For 11 crystals of 5 elements, the density, minimum direct gap and formation energy listed in the table are results of calculations carried out with VASP at the HSE06 level.

```
crystal,density (g/cm³),minimum direct gap (eV),formation energy (eV/atom)
BaCaScNbO6 (R3),5.16,4.86,-3.259
MgCuAgSiS4 (I-4),3.61,2.77,-0.787
LiCdAgSiSe4 (I-4),4.77,2.29,-0.714
MgCuAgSiSe4 (I-4),4.73,1.88,-0.657
ZnCu2GeSe2S2 (C2),4.96,1.33,-0.527
CuAgHgSiS4 (I-4),5.24,1.57,-0.460
Ag2HgSiTe3O (Cm),6.08,1.33,-0.437
CdAgAuSiSe4 (I-4),6.17,0.99,-0.395
CuAgHgGeS4 (I-4),5.49,1.16,-0.341
Ag2HgSiTeSe3 (Cm),6.14,0.90,-0.319
Ag2HgSiTe3S (Cm),5.98,1.12,-0.252
```

The data suggest that the minimum direct gap is generally smaller in crystals whose density is higher. One departure from the trend concerns BaCaScNbO6 and MgCuAgSiSe4. Although the density of BaCaScNbO6 is higher, at 5.16 g/cm³ compared with 4.73 g/cm³, its minimum direct gap is larger, 4.86 eV against 1.88 eV.